Electron affinity, ionisation energy and band gap for films that contain magnesium

Calculated values of electron affinity, ionisation energy and band gap are reported here for 12 films that contain magnesium. They were obtained with SIESTA at the LDA level. The atomic positions and cell parameters used were those obtained from a previous PBEsol relaxation.

```
crystal           crystal structure                     film  electron affinity (eV)  ionisation energy (eV)  band gap (eV)
Mg3Zn2O5(100)                  C2/m                   13.0 Å                     4.0                     4.2            0.3
Mg5ZnO6(010)                   Cmmm                   12.7 Å                     1.9                     4.6            2.7
Mg3BeSi2(111)                     –  15 Å, Be at the surface                     4.7                     4.9            0.2
MgGeN2(100)                  Pna2_1                   11.0 Å                     3.6                     4.9            1.4
MgZn2CdO4(11-20)               P3m1                    5.0 Å                     4.2                     5.7            1.4
MgSiP2(010)                  Pna2_1                    4.0 Å                     4.3                     5.9            1.6
MgZn2S3(11-20)                 P3m1                    5.8 Å                     3.2                     6.0            2.8
MgSiO3(001)                    C2/m                   11.0 Å                     3.7                     6.3            2.6
MgSe(10-10)                wurtzite                   11.0 Å                     3.8                     6.5            2.6
MgGeO3(11-20)                   R-3                    5.0 Å                     4.5                     7.1            2.6
MgCdF4(100)                    Cmmm                   10.4 Å                     5.3                     8.3            3.0
MgF2(110)                    rutile                   13.1 Å                     3.4                     9.1            5.7
```

Across the table, the band gap is largest for MgF2(110) (5.7 eV) and smallest for Mg3BeSi2(111) (0.2 eV). In most cases, a crystal whose band gap is larger also has an ionisation energy that is higher. A comparison of Mg5ZnO6(010) and MgSiP2(010) runs against this tendency. Mg5ZnO6(010) has the larger band gap of the two (2.7 eV against 1.6 eV), while its ionisation energy (4.6 eV) is lower than that of MgSiP2(010) (5.9 eV). MgZn2S3(11-20) and MgGeO3(11-20) also run counter to the trend: although the band gap of MgZn2S3(11-20) is larger (2.8 eV compared with 2.6 eV), its ionisation energy, at 6.0 eV, is lower than that of MgGeO3(11-20), at 7.1 eV.